Calculated defect formation energy, gap between filled and empty levels and maximum atomic spin moment for point defects in crystals that contain oxygen

Here we look at 14 point defects in crystals that contain oxygen. Their defect formation energy, gap between filled and empty levels and maximum atomic spin moment were calculated with PBE in VASP 6.6.1 and are given in the table.

| crystal | crystal structure | defect | defect formation energy (eV) | gap between filled and empty levels (eV) | max. spin moment of an atom (μB) |
|---|---|---|---|---|---|
| MgZnAl4O8 | F-43m | H interstitial, cell of 29 atoms | 3.07 | 0.87 | 0.304 |
| ScFeO3 | R3c | Fe-on-Sc antisite, cell of 40 atoms | 5.76 | 0.82 | 3.784 |
| HfO2 | P2_1/c | F interstitial, cell of 25 atoms | 0.35 | 0.55 | 0.486 |
| MgHf2ZnO6 | R3 | Mg vacancy, cell of 39 atoms | 7.87 | 0.12 | 0.279 |
| Zr2HfTiO8 | Pm | Li interstitial, cell of 25 atoms | 0.43 | 0.11 | 0.679 |
| La2LuY3O9 | Cm | Y vacancy (site 2 of 3), cell of 29 atoms | 12.25 | 0.10 | 0.506 |
| In2CdO4 | spinel | Cd vacancy, cell of 27 atoms | 5.45 | 0.05 | 0.393 |
| CuRhO2 | R-3m | Cu vacancy, cell of 27 atoms | 0.60 | 0.03 | 0.106 |
| ZnCdGeSnO6 | R3 | Ge vacancy, cell of 39 atoms | 9.23 | 0.00 | 0.448 |
| InGaZnO4 | R3m | Zn-on-In antisite, cell of 28 atoms | 2.38 | 0.00 | 0.115 |
| NaO | P-62m | Na vacancy (site 2 of 2), cell of 35 atoms | 2.21 | 0.00 | 0.105 |
| MgZnSiGeO6 | R3 | Ge vacancy, cell of 39 atoms | 9.48 | 0.00 | 0.456 |
| TiSi3O8 | C2/m | H interstitial, cell of 37 atoms | 0.93 | 0.00 | 0.346 |
| AlInO3 | P6_3/mmc | In vacancy, cell of 29 atoms | 8.20 | 0.00 | 0.278 |

Of the crystals in the table, the Y vacancy in La2LuY3O9 has the highest defect formation energy, at 12.25 eV, and the F interstitial in HfO2 has the lowest defect formation energy, at 0.35 eV. Knowing the gap between filled and empty levels of a crystal here tells us little about its defect formation energy.

All defects are neutral, and their energies refer to atoms exchanged with the pure elements.